### Crystals that contain tantalum: calculated density, formation energy and mean nearest-neighbour distance

This memo reports the density, formation energy and mean nearest-neighbour distance of 17 crystals that contain tantalum. All values were calculated with TM using VASP.

| crystal | structure | density (g/cm³) | formation energy (eV/atom) | mean nearest-neighbour distance (Å) |
|---|---|---|---|---|
| TaIr3 | Cu3Au type | 21.4 | −0.684 | 2.75 |
| Hf3Ta5N8 | Amm2 | 14.8 | −1.410 | 2.21 |
| Ta3WSi2 | Fmm2 | 14.0 | −0.566 | 2.57 |
| Ta2WMoN4 | Pmm2 | 13.8 | −0.756 | 2.20 |
| Ta6Si2Ge | P-62m | 13.7 | −0.439 | 2.62 |
| Ta2VN3 | R32 | 12.4 | −1.253 | 2.17 |
| HfTaSi | P4/nmm | 12.3 | −0.743 | 2.71 |
| TiTa3C4 | Pm-3m | 12.3 | −0.815 | 2.21 |
| Ta2WMoP4 | Pmm2 | 10.7 | −0.788 | 2.48 |
| TaNb2N3 | R32 | 10.5 | −1.280 | 2.22 |
| TaV2N3 | R32 | 9.6 | −1.263 | 2.11 |
| TaVSi | P4/nmm | 9.4 | −0.267 | 2.49 |
| ZrTaSi | P4/nmm | 9.3 | −0.808 | 2.73 |
| TaInO4 | P2/c | 8.2 | −2.454 | 1.97 |
| ZrTaCo4Si4 | Cmmm | 8.1 | −0.755 | 2.33 |
| TaNbIn2O8 | P2 | 7.2 | −2.410 | 1.96 |
| TaCu3Se4 | P-43m | 6.7 | −0.202 | 2.40 |

In general, crystals with a higher formation energy also have a larger mean nearest-neighbour distance, although the relation is not strict. One exception is TaCu3Se4, compared with ZrTaSi. Although the formation energy of TaCu3Se4 is higher (−0.202 eV/atom against −0.808 eV/atom), its mean nearest-neighbour distance (2.40 Å) is smaller than that of ZrTaSi (2.73 Å). The mean nearest-neighbour distance ranges from 1.96 Å for TaNbIn2O8 to 2.75 Å for TaIr3.